None of the values below were measured. The distance to the site's neighbours and substitution energy of these 10 sulfur-doped crystals were calculated with MACE-MPA-0 in MACE.

```
crystal,crystal structure,defect,mean distance to neighbours (Å),substitution energy (eV)
GaIn2Te3,P-3m1,"S-doped, cell of 24 atoms",2.970,0.0
Ca3AsCl3,Pm-3m,"S-doped, cell of 28 atoms",2.723,1.0
InBi2SbTe6,–,"S-doped, sheet, cell of 20 atoms",2.694,-0.1
ZnSnP2,I-42d,"S-doped, cell of 32 atoms",2.558,-0.6
InPd5P,P4/mmm,"S-doped, cell of 28 atoms",2.472,1.3
Al3GaIn2N6,P3m1,"S-doped, cell of 36 atoms",2.324,1.0
GaAlN2,P-4m2,"S-doped, cell of 32 atoms",2.265,1.5
ZnAl2O4,spinel,"S-doped, cell of 28 atoms",2.229,4.4
BaAl5O9,P6_3/mmc,"S-doped, cell of 30 atoms",2.225,2.7
GaB2N3,Imm2,"S-doped, cell of 30 atoms",1.914,3.1
```

As a rule, the substitution energy falls as the distance to the site's neighbours rises in this table. The tendency has exceptions, among them S-doped GaIn2Te3 and S-doped ZnSnP2. Although the distance to the site's neighbours of S-doped GaIn2Te3 is larger, at 2.970 Å against 2.558 Å, its substitution energy is higher: 0.0 eV against -0.6 eV. On average, the distance to the site's neighbours comes to 2.168 Å for the 3 crystals that contain nitrogen, and to 2.553 Å for the rest. The defects are taken as neutral, with energies for atoms exchanged with the pure elements.